### Crystals of four elements and their band gap, effective hole mass and effective electron mass

So what's in the table: 10 crystals of four elements, with band gap, effective hole mass and effective electron mass for each, worked out using PBE in CP2K 2026.2. Keep in mind that some of these crystals exist only on paper, and calculations of this kind can't say whether every one of them can be made.

| crystal | band gap (eV) | hole mass (mₑ) | electron mass (mₑ) |
|---|---|---|---|
| AlIn3As2P2 (Pmm2) | 0.3 | 0.08 | 0.035 |
| Ba2SrSn3O9 (P-3m1) | 0.3 | 1.01 | 0.113 |
| MgPbSeS (R3m) | 0.8 | 0.29 | 0.279 |
| Mg2ZrSnS6 (R3) | 0.9 | 1.20 | 0.361 |
| YAlSi2O7 (C2) | 4.8 | 2.53 | 0.480 |
| Sn3PO4F3 (R3) | 3.9 | 3.35 | 0.860 |
| CaMgTi2O6 (Imm2) | 2.3 | 1.11 | 0.883 |
| Hf2AsClO2 (P2_1) | 1.2 | 0.64 | 0.918 |
| TaAl2PO8 (P2) | 3.4 | 1.74 | 1.017 |
| Sc2Si3N4O3 (P-42_1m) | 2.4 | 1.88 | 1.157 |

There's a general trend here: the larger the band gap, the larger the effective electron mass, more or less. YAlSi2O7 and Hf2AsClO2 don't follow the trend. The band gap of YAlSi2O7 is 4.8 eV, that of Hf2AsClO2 1.2 eV, yet YAlSi2O7 has the smaller effective electron mass: 0.480 mₑ against 0.918 mₑ. Compare Sn3PO4F3 with Sc2Si3N4O3 as well: Sn3PO4F3 has a larger band gap, 3.9 eV against 2.4 eV, and still its effective electron mass of 0.860 mₑ is smaller than the 1.157 mₑ we get for Sc2Si3N4O3. Of all the crystals listed, Sc2Si3N4O3 comes out with the largest effective electron mass, 1.157 mₑ, while AlIn3As2P2 has the smallest, 0.035 mₑ. The 7 crystals that contain oxygen have a mean effective electron mass of 0.775 mₑ, the rest 0.225 mₑ.